## Crystals that contain tellurium and their minimum direct gap and effective hole mass

We worked through 15 crystals that contain tellurium in VASP, computing the minimum direct gap and effective hole mass of each with revTPSS, and the results went into the table below.

```
crystal       structure  minimum direct gap (eV)  hole mass (mₑ)
Li2SnTeO6            R3                     2.20           2.414
HgPb4Te4Se          R3m                     0.84           0.761
Mg4TeSe3            R3m                     1.81           0.517
MgPbTeSe           P3m1                     1.51           0.481
SrCaTeS             R3m                     2.33           0.422
Be4Te3Se          P-43m                     2.00           0.301
Zn3TeSeS           Imm2                     1.34           0.265
Zn4Te3Se          P-43m                     1.28           0.211
Cd3TeSeS           Imm2                     0.68           0.205
ZnCdTe2             R3m                     0.93           0.194
ZnCdTe2           P-4m2                     1.08           0.193
CdTe        zinc blende                     0.89           0.177
Cd4Te3Se          P-43m                     0.75           0.172
GePbTeS             R3m                     0.55           0.144
SnPb4Te5         I4/mmm                     0.54           0.135
```

On the whole, effective hole mass and minimum direct gap moved together here. Where the effective hole mass was larger, the minimum direct gap was mostly larger. An exception we marked was HgPb4Te4Se. Its effective hole mass of 0.761 mₑ was larger than the 0.265 mₑ of Zn3TeSeS, but its minimum direct gap of 0.84 eV came out smaller than the 1.34 eV of Zn3TeSeS. Likewise, when we put Cd3TeSeS next to CdTe, Cd3TeSeS had the larger effective hole mass at 0.205 mₑ compared with 0.177 mₑ, but for minimum direct gap it was the other way round from what the trend suggested, with 0.68 eV for Cd3TeSeS being smaller than 0.89 eV for CdTe. For effective hole mass, the range ran from 0.135 mₑ for SnPb4Te5 up to 2.414 mₑ for Li2SnTeO6.